Computed mean nearest-neighbour distance, band gap and formation energy for crystals that contain strontium

Listed below are 9 crystals that contain strontium together with their mean nearest-neighbour distance, band gap and formation energy, as calculated with LDA using VASP.

```
crystal        structure  mean nearest-neighbour distance (Å)  band gap (eV)  formation energy (eV/atom)
SrCaZrTiO6           I-4                                2.060           2.88                       -3.63
SrZrHfPbO6         F-43m                                2.208           3.05                       -3.28
SrLi2TaNbO7       P4/mmm                                2.024           1.44                       -3.06
Sr2NbSnO6         P4/mmm                                2.170           0.00                       -2.91
SrO          zinc blende                                2.379           2.42                       -2.90
Sr2ZrNbS2O4         I4/m                                2.265           0.00                       -2.80
Sr2CuBrO2           R-3m                                2.211           2.46                       -2.36
SrAu2Se4          I4_1/a                                2.550           0.33                       -0.62
SrAg4P2             R-3m                                2.632           0.00                       -0.31
```

Of all entries, SrAg4P2 shows the largest mean nearest-neighbour distance and SrLi2TaNbO7 the smallest, with values of 2.632 Å and 2.024 Å. Crystals with a higher formation energy tend to have a larger mean nearest-neighbour distance as well. The trend does not hold for Sr2CuBrO2 and SrO. Although the formation energy of Sr2CuBrO2 is higher, at -2.36 eV/atom compared with -2.90 eV/atom, its mean nearest-neighbour distance is smaller: 2.211 Å against 2.379 Å.